Calculated formation energy and volume per atom for crystals of space group P4/nmm

Using MACE 0.3.16 at the MACE-MPA-0 level, we computed the formation energy and volume per atom of 8 crystals of space group P4/nmm. The table collects these results.

| crystal | formation energy (eV/atom) | volume per atom (Å³) |
|---|---|---|
| Fe2As | -0.050 | 13.0 |
| CuW | 0.332 | 14.0 |
| ZrPtSiP | -0.726 | 16.3 |
| ZrAu | -0.509 | 19.9 |
| ZrGeSb | -0.613 | 20.9 |
| ThP2 | -1.059 | 21.6 |
| LaMgBiSb | -0.716 | 29.3 |
| CsRbHgPdI6 | -0.907 | 45.6 |

Compare the volume per atom with the formation energy: where the first is larger, the second is usually lower. The tendency does not hold for ZrGeSb and ZrPtSiP. The volume per atom of ZrGeSb is larger, 20.9 Å³ against 16.3 Å³, but its formation energy, -0.613 eV/atom, is higher than that of ZrPtSiP, -0.726 eV/atom. Of the crystals in the table, CsRbHgPdI6 has the largest volume per atom, 45.6 Å³, and Fe2As has the smallest, 13.0 Å³.